**Work function and density of states near the Fermi level for a set of films with (110) faces**

Listed below are the work function and density of states near the Fermi level of 8 films with (110) faces. All values were obtained from calculations with PW91 in GPAW. Relaxation of the crystal structures had been carried out with LDA in advance.

| crystal | crystal structure | film | work function (eV) | DOS within 0.2 eV of the Fermi level (states/eV per atom) |
|---|---|---|---|---|
| TaC(110) | zinc blende | 10.1 Å | 4.068 | 0.41 |
| WMoSi4(110) | P4/mmm | 9.0 Å | 4.292 | 0.42 |
| ZrAlRu2(110) | – | 8 Å, Zr at the surface | 4.358 | 0.73 |
| InIrBi(110) | half-Heusler | 11.4 Å | 4.362 | 0.54 |
| InCoCuAu(110) | F-43m | 4.3 Å | 4.457 | 1.13 |
| AlGaRu2(110) | – | 8 Å, Ga at the surface | 4.692 | 0.92 |
| AlRu(110) | – | 8 Å, Al at the surface | 4.718 | 0.86 |
| TiAlRu2(110) | – | 8 Å, Ti at the surface | 4.784 | 0.80 |

A larger work function tends to go with a higher density of states near the Fermi level in this table. An exception is found in TiAlRu2(110) and InCoCuAu(110): TiAlRu2(110) has the larger work function of the two (4.784 eV against 4.457 eV), yet its density of states near the Fermi level is lower than that of InCoCuAu(110) (0.80 states/eV per atom against 1.13 states/eV per atom). The lowest density of states near the Fermi level is obtained for TaC(110), with 0.41 states/eV per atom, and the highest for InCoCuAu(110), with 1.13 states/eV per atom.